For 12 point defects in crystals that contain silicon the calculated change in volume per atom and distance to the site's neighbours are given below. The calculations used r2SCAN+rVV10 and were run in VASP.

| crystal | crystal structure | defect | change in volume (%) | mean distance to neighbours (Å) |
|---|---|---|---|---|
| WSi2 | P6_222 | 16.7% Sn | 7.88 | 2.7162 |
| MgSiN2 | R3m | 25% C | 2.46 | 1.7540 |
| ZrNi2Si2 | I4/mmm | 25% Ga | 2.08 | 2.3287 |
| SiGe3 | P3m1 | 16.7% As | 1.88 | 2.4626 |
| Si2GeC | Pmn2_1 | 25% Al | 1.61 | 2.0263 |
| Ir3Si | I4/mcm | 25% Ge | 1.02 | 2.5485 |
| SiGe | wurtzite | 25% As | 0.87 | 2.4001 |
| TiSi6C7 | R3m | 5.56% Al | 0.81 | 1.9913 |
| Zr5SiSb3 | P6_3/mcm | 16.7% Sn | 0.19 | 3.1991 |
| NbWSiC | Pmm2 | 25% N | -0.75 | 2.2031 |
| SiSe2 | Ibam | Fe-doped, cell of 36 atoms | -0.76 | 2.3382 |
| SiTe2 | CdI2 type | Ni-doped, cell of 27 atoms | -1.70 | 2.6092 |

In this table I see no clear relation between distance to the site's neighbours and change in volume per atom.